## Outward shift of the neighbours, density of states near the Fermi level, maximum shift of a host atom and defect formation energy of selenium vacancies

For 11 selenium vacancies, the outward shift of the neighbours, density of states near the Fermi level, maximum shift of a host atom and defect formation energy were calculated with rev-vdW-DF2 in VASP 6.6.1 and are given in the table.

```
crystal      crystal structure                                       defect  mean outward shift of neighbours (Å)  DOS within 0.4 eV of the Fermi level (states/eV per atom)  max. shift of a host atom (Å)  defect formation energy (eV)
TiMoSe2S2                 P3m1  Se vacancy (next to 3 Mo), cell of 23 atoms                                 −0.03                                                        0.4                           0.05                           3.1
WSnSe2S2                  P3m1   Se vacancy (next to 3 W), cell of 23 atoms                                 −0.02                                                        0.4                           0.32                           3.7
ZrPtSe2S2                 P3m1  Se vacancy (next to 3 Pt), cell of 23 atoms                                  0.01                                                        0.3                           0.05                           2.1
ZrTiSe2S2                P-3m1                 Se vacancy, cell of 23 atoms                                  0.02                                                        0.5                           0.03                           3.0
Hf3Te3Se2S                P3m1   Se vacancy (site 1 of 2), cell of 35 atoms                                  0.05                                                        0.4                           0.05                           4.0
PtTeSe                   P-3m1                 Se vacancy, cell of 23 atoms                                  0.10                                                        0.4                           0.21                           1.7
Nb2W2Te3Se5               P3m1   Se vacancy (site 5 of 5), cell of 35 atoms                                  0.14                                                        0.4                           0.14                           2.8
NbSe2                 P6_3/mmc                 Se vacancy, cell of 23 atoms                                  0.20                                                        0.6                           0.43                           2.4
HfTiSe4                  P-3m1  Se vacancy (next to 3 Ti), cell of 23 atoms                                  0.24                                                        0.5                           0.25                           2.7
HfTiSe2S2                 P2/m                 Se vacancy, cell of 23 atoms                                  0.30                                                        0.5                           0.35                           2.5
HfTeSe                    P3m1                 Se vacancy, cell of 26 atoms                                  0.33                                                        0.4                           0.33                           3.8
```

Most crystals with a larger outward shift of the neighbours also show a larger maximum shift of a host atom. The tendency does not hold for the Se vacancy in Hf3Te3Se2S and the Se vacancy in WSnSe2S2. Although the Se vacancy in Hf3Te3Se2S has a larger outward shift of the neighbours, 0.05 Å against −0.02 Å, its maximum shift of a host atom of 0.05 Å is smaller than the 0.32 Å of the Se vacancy in WSnSe2S2. Crystals that contain hafnium, 4 in number, have a mean outward shift of the neighbours of 0.23 Å, while the rest average 0.06 Å. The outward shift of the neighbours ranges from −0.03 Å for the Se vacancy in TiMoSe2S2 to 0.33 Å for the Se vacancy in HfTeSe. The defects are neutral. For their energies, atoms are taken from or given to the pure elements.